For 13 crystals of space group C2/m I calculated the mean nearest-neighbour distance, density, minimum direct gap and formation energy with optB88-vdW in SIESTA. The results are in the table that follows.

| crystal | mean nearest-neighbour distance (Å) | density (g/cm³) | minimum direct gap (eV) | formation energy (eV/atom) |
|---|---|---|---|---|
| NbS2Cl2 | 2.36 | 3.48 | 1.2 | -1.380 |
| TiO2 | 1.86 | 3.65 | 2.9 | -3.497 |
| InCuCl4 | 2.56 | 3.75 | 0.5 | -1.058 |
| LiBiCl4 | 2.64 | 3.96 | 2.7 | -1.649 |
| ZrO2 | 2.02 | 4.52 | 4.5 | -3.780 |
| MgGeO3 | 1.90 | 4.55 | 2.1 | -2.219 |
| CuBiCl4 | 2.62 | 4.66 | 0.4 | -1.072 |
| AgBiCl4 | 2.75 | 4.78 | 1.3 | -1.132 |
| MnBiS3 | 2.44 | 5.36 | 0.7 | -0.649 |
| PtSnS4 | 2.47 | 5.63 | 1.2 | -0.557 |
| InCu7O4 | 1.92 | 5.89 | 0.8 | -0.516 |
| CdSnO3 | 2.10 | 6.52 | 0.5 | -1.520 |
| HfO2 | 2.00 | 7.93 | 5.0 | -3.867 |

Of all entries, HfO2 shows the highest density (7.93 g/cm³), while NbS2Cl2 shows the lowest density (3.48 g/cm³). There is no consistent pattern linking density to formation energy among these entries. Averaged over the 5 crystals that contain chlorine, the density is 4.13 g/cm³, against 5.51 g/cm³ for the rest. I see a steady increase of the density in TiO2 3.65 g/cm³, ZrO2 4.52 g/cm³, HfO2 7.93 g/cm³, where one element moves down its group from one crystal to the next. ZrO2 and MgGeO3 differ little in density (4.52 g/cm³ versus 4.55 g/cm³) and clearly in formation energy (-3.780 eV/atom versus -2.219 eV/atom).